**Computed minimum direct gap and ionisation energy of selected films with (11-20) faces**

Listed are 18 films with (11-20) faces together with their minimum direct gap and ionisation energy. The values were calculated in Quantum ESPRESSO with PBEsol.

```
crystal             crystal structure                    film  minimum direct gap (eV)  ionisation energy (eV)
SrMg4PbC2O2(11-20)                  –  8 Å, Pb at the surface                      0.5                     3.9
ScAlO3(11-20)                     R3c                   7.6 Å                      3.7                     6.6
GaInN2(11-20)                       –  7 Å, Ga at the surface                      0.9                     5.7
MgO(11-20)                   wurtzite                   6.6 Å                      3.1                     5.7
GaBSbAs(11-20)                    R3m                   7.7 Å                      0.9                     4.9
ZnCdHgS3(11-20)                  P3m1                   4.0 Å                      1.9                     5.9
MgZn2CdS4(11-20)                 P3m1                   7.8 Å                      2.5                     6.3
AlIn4Sb5(11-20)                   R3m                   9.1 Å                      0.9                     4.7
InCuTeS(11-20)                    R3m                   8.4 Å                      0.2                     4.8
MgZn2O3(11-20)                   P3m1                   4.8 Å                      2.0                     5.7
AlIn4As5(11-20)                   R3m                   6.4 Å                      0.7                     5.0
MgTe(11-20)                  wurtzite                  20.5 Å                      2.5                     5.9
CsKBr2(11-20)                   P-3m1                   4.7 Å                      4.4                     6.2
AlBSbAs(11-20)                   P3m1                   7.5 Å                      0.5                     4.5
Al2CO(11-20)                    P-6m2                   3.5 Å                      2.5                     5.5
CdZnS2(11-20)                    P3m1                   9.8 Å                      1.9                     6.0
SiSnC2(11-20)                     R3m                   6.6 Å                      0.6                     5.1
InAuSe2(11-20)                    R3m                   6.5 Å                      0.4                     5.0
```

With 6.6 eV, ScAlO3(11-20) shows the highest ionisation energy of the set, while SrMg4PbC2O2(11-20), with 3.9 eV, shows the lowest. Crystals with a larger minimum direct gap tend, on the whole, to have a higher ionisation energy as well. The tendency does not hold for MgO(11-20) and CdZnS2(11-20). With a minimum direct gap of 3.1 eV, MgO(11-20) exceeds CdZnS2(11-20) (1.9 eV) in this respect, but its ionisation energy of 5.7 eV is lower than that of CdZnS2(11-20), which is 6.0 eV. A further exception is AlIn4Sb5(11-20), whose minimum direct gap is larger than that of InAuSe2(11-20) (0.9 eV against 0.4 eV), yet whose ionisation energy, at 4.7 eV, is lower than the 5.0 eV found for InAuSe2(11-20). The 3 crystals that contain antimony have a mean ionisation energy of 4.7 eV, against 5.6 eV for the remaining entries.